Calculated values of lattice parameter b, lattice parameter c and volume per atom for 6 crystals of space group Pnma that contain sulfur follow. All runs used SevenNet-l3i5+D3(BJ) in SevenNet.

```
crystal	b (Å)	c (Å)	volume per atom (Å³)
BiSBr	4.050	9.7049	26.9
Sb2S3	3.845	10.8711	23.4
BiSCl	4.000	9.6135	25.4
SbSI	4.050	10.0730	28.9
Rb2S	4.956	9.9951	34.7
BiSI	4.154	10.2319	29.7
```

Knowing the lattice parameter c of a crystal in this table says little about its lattice parameter b. Series with one element replaced down its group: BiSCl 9.6135 Å, BiSBr 9.7049 Å, BiSI 10.2319 Å. Each step raises the lattice parameter c. The lattice parameter c averages 9.8501 Å over the 3 crystals that contain bismuth and 10.3131 Å over all others.